**Crystals that contain aluminium: effective hole mass, effective electron mass and minimum direct gap**

The table lists effective hole mass, effective electron mass and minimum direct gap for 9 crystals that contain aluminium. All values were calculated at the PBEsol level with CP2K. The calculations use structures previously relaxed with r2SCAN.

| crystal | hole mass (mₑ) | electron mass (mₑ) | minimum direct gap (eV) |
|---|---|---|---|
| Lu2ScAlO6 (C2/m) | 1.208 | 0.54 | 3.793 |
| Al5As3P2 (R3m) | 0.310 | 0.32 | 2.067 |
| Hf2NbAlO8 (I-4) | 2.087 | 1.42 | 3.237 |
| AlBAs2 (I2_12_12_1) | 0.283 | 0.33 | 0.820 |
| Al5GaN6 (Amm2) | 0.523 | 0.32 | 2.837 |
| LaYAl2O6 (P-3m1) | 1.537 | 0.39 | 3.670 |
| LaAl2BiO6 (R32) | 1.742 | 0.30 | 2.592 |
| Al5B2As7 (R3m) | 0.180 | 0.10 | 0.405 |
| AlGaIn3P5 (R3m) | 0.171 | 0.09 | 0.707 |

Effective electron mass ranges from 0.09 mₑ for AlGaIn3P5 to 1.42 mₑ for Hf2NbAlO8. The data show a general tendency for minimum direct gap to increase as effective electron mass increases.

The tendency does not hold for AlBAs2 compared with LaAl2BiO6. Although AlBAs2 has the larger effective electron mass (0.33 mₑ, against 0.30 mₑ for LaAl2BiO6), its minimum direct gap of 0.820 eV is smaller than the 2.592 eV of LaAl2BiO6. The 4 crystals that contain oxygen have a mean effective electron mass of 0.66 mₑ. For the others, the mean is 0.23 mₑ. Some of these crystals exist only on paper. Calculations of this kind cannot show which of them can be made.